The table below lists the maximum shift of a host atom and gap between filled and empty levels of 9 point defects in crystals that contain oxygen, all calculated with r2SCAN in VASP.

```json
[
  {"crystal": "LaZnSbO", "crystal structure": "P4/nmm", "defect": "Zn vacancy, cell of 31 atoms", "max. shift of a host atom (Å)": 0.15, "gap between filled and empty levels (eV)": 0.000},
  {"crystal": "HfSn3O8", "crystal structure": "Cmmm", "defect": "Sn vacancy (site 2 of 2), cell of 23 atoms", "max. shift of a host atom (Å)": 0.16, "gap between filled and empty levels (eV)": 0.000},
  {"crystal": "CdO", "crystal structure": "wurtzite", "defect": "Xe interstitial, cell of 37 atoms", "max. shift of a host atom (Å)": 1.59, "gap between filled and empty levels (eV)": 0.016},
  {"crystal": "BSbO4", "crystal structure": "I-4", "defect": "B vacancy, cell of 23 atoms", "max. shift of a host atom (Å)": 0.71, "gap between filled and empty levels (eV)": 0.056},
  {"crystal": "MgMnO2", "crystal structure": "P2_1/m", "defect": "Mn-on-Mg antisite (site 2 of 2), cell of 32 atoms", "max. shift of a host atom (Å)": 0.08, "gap between filled and empty levels (eV)": 1.752},
  {"crystal": "MgZn3O4", "crystal structure": "Amm2", "defect": "Mg-on-Zn antisite (site 1 of 2), cell of 32 atoms", "max. shift of a host atom (Å)": 0.02, "gap between filled and empty levels (eV)": 1.821},
  {"crystal": "Li3TaO4", "crystal structure": "I-43m", "defect": "O vacancy (next to 3 Li and 3 Ta), cell of 31 atoms", "max. shift of a host atom (Å)": 0.09, "gap between filled and empty levels (eV)": 1.990},
  {"crystal": "Al2SiO5", "crystal structure": "P-1", "defect": "O vacancy (site 5 of 10), cell of 31 atoms", "max. shift of a host atom (Å)": 0.07, "gap between filled and empty levels (eV)": 4.025},
  {"crystal": "Li6BrClO2", "crystal structure": "P4/mmm", "defect": "Br-on-Cl antisite, cell of 40 atoms", "max. shift of a host atom (Å)": 0.04, "gap between filled and empty levels (eV)": 5.188}
]
```

For maximum shift of a host atom, the extremes are the Xe interstitial in CdO (1.59 Å), with the largest value, and the Mg-on-Zn antisite in MgZn3O4 (0.02 Å), with the smallest value. In most cases, the crystals with a larger maximum shift of a host atom show a smaller gap between filled and empty levels. Exceptions exist. For the B vacancy in BSbO4, the maximum shift of a host atom is 0.71 Å and the gap between filled and empty levels 0.056 eV, for the Zn vacancy in LaZnSbO they are 0.15 Å and 0.000 eV, so the maximum shift of a host atom of the B vacancy in BSbO4 is larger while its gap between filled and empty levels is larger.